# Crystals of space group Pc that contain nitrogen: lattice parameter a, Debye temperature and Poisson's ratio

The table below lists the lattice parameter a, Debye temperature and Poisson's ratio of 6 crystals of space group Pc that contain nitrogen, all calculated with PET-MAD-S 1.6 in UPET.

| crystal | a (Å) | elastic Debye temperature (K) | Poisson's ratio |
|---|---|---|---|
| TaNbN2 | 4.103 | 650.7 | 0.18 |
| Mg2SiGeN4 | 5.091 | 761.8 | 0.25 |
| Nb2AsN | 4.452 | 446.6 | 0.25 |
| AlGaPN | 5.832 | 544.4 | 0.26 |
| Zn2GeSnN4 | 5.333 | 521.5 | 0.28 |
| AlGaAsN | 5.907 | 403.6 | 0.28 |

As a rule, the Poisson's ratio and the lattice parameter a rise together here, although the rule need not hold for every pair. A case that runs against it is Zn2GeSnN4, whose Poisson's ratio of 0.28 exceeds the 0.26 of AlGaPN, while its lattice parameter a of 5.333 Å is smaller than the value for AlGaPN, 5.832 Å. Of the crystals in the table, AlGaAsN has the largest lattice parameter a, 5.907 Å, and TaNbN2 the smallest, 4.103 Å.